For 14 crystals that contain hafnium, the densities of states near the Fermi level were calculated with LDA using VASP, and the results are collected in the following table. Structural relaxation was done separately, with PBE, before the properties were calculated. While the other quantities were calculated, the mean atomic mass is obtained simply from the formula.

| crystal | structure | mean atomic mass (u) | DOS within 0.2 eV of the Fermi level (states/eV per atom) |
|---|---|---|---|
| HfPtSi2 | Pmc2_1 | 107 | 0.497 |
| HfAu2 | I4/mmm | 191 | 0.520 |
| Zr3Hf2N5 | R-3m | 70 | 0.324 |
| Hf2V | P-3m1 | 136 | 1.078 |
| ZrHfN2 | P4/mmm | 74 | 0.318 |
| ZrHfH4 | C2/m | 46 | 0.199 |
| HfTiCN | R3m | 63 | 0.311 |
| Zr2HfN3 | P-3m1 | 67 | 0.315 |
| Hf2Ti3B2C3 | Cm | 56 | 0.307 |
| Zr3Hf4Mn | Pmm2 | 130 | 1.064 |
| HfSi3Ge2C2 | P3m1 | 54 | 0.282 |
| Hf2Nb | P-3m1 | 150 | 1.010 |
| HfTi2CN2 | Immm | 52 | 0.338 |
| HfN | NiAs type | 96 | 0.264 |

The values of density of states near the Fermi level span the interval between ZrHfH4, at 0.199 states/eV per atom, and Hf2V, at 1.078 states/eV per atom. In general, the mean atomic mass is higher where the density of states near the Fermi level is higher, with some exceptions.

Not every pair follows this rule. With 0.338 states/eV per atom against 0.264 states/eV per atom, HfTi2CN2 has a higher density of states near the Fermi level than HfN, but its mean atomic mass is lower: 52 u compared with 96 u. If the table is divided into the 6 crystals that contain nitrogen and the others, the mean density of states near the Fermi level of the two groups is 0.312 states/eV per atom and 0.620 states/eV per atom respectively.

These calculations say nothing about whether every crystal listed can actually be made, and some exist only on paper.